With PBEsol in the unnamed plane-wave code, the maximum gap near the Fermi level, change in volume per atom and substitution energy were calculated for 12 zirconium-doped crystals. The results are listed in the table.

| crystal | crystal structure | defect | max. gap near the Fermi level (eV) | change in volume (%) | substitution energy (eV) |
|---|---|---|---|---|---|
| Mg2TaN3 | C2/m | Zr-doped, cell of 36 atoms | 1.25 | 1.19 | 0.7 |
| GaIn3O6 | R3 | Zr-doped, cell of 40 atoms | 1.48 | 0.94 | -4.3 |
| ThSnI6 | P-31c | Zr-doped, cell of 32 atoms | 1.11 | -2.31 | 1.4 |
| Ga2O3 | C2/m | Zr-doped, cell of 30 atoms | 2.16 | 4.33 | -1.7 |
| SrHfO3 | I4/mcm | Zr-doped, cell of 40 atoms | 4.03 | 0.18 | 0.2 |
| Ba2LaTaO6 | R-3 | Zr-doped, cell of 40 atoms | 3.63 | 0.77 | 1.6 |
| Ti4Bi2O11 | C2/m | Zr-doped, cell of 34 atoms | 2.20 | 2.75 | -0.6 |
| In2Si2O7 | C2/m | Zr-doped, cell of 44 atoms | 2.86 | 1.10 | -3.6 |
| ScPtSb | half-Heusler | Zr-doped, cell of 48 atoms | 0.70 | 0.19 | 1.2 |
| KNbO3 | Amm2 | Zr-doped, cell of 40 atoms | 2.09 | 1.34 | 0.4 |
| TaNbO5 | P2/m | Zr-doped, cell of 28 atoms | 2.11 | 1.38 | 0.8 |
| Ba3V2O8 | R-3m | Zr-doped, cell of 26 atoms | 3.08 | 2.98 | 2.1 |

A clear link between maximum gap near the Fermi level and change in volume per atom is not seen here. The maximum gap near the Fermi level ranges from 0.70 eV for Zr-doped ScPtSb to 4.03 eV for Zr-doped SrHfO3. Of these crystals, 9 contain oxygen. Their mean maximum gap near the Fermi level is 2.63 eV. For the others, it is 1.02 eV. Only neutral defects are treated here. Their energies assume that atoms are exchanged with the pure elements.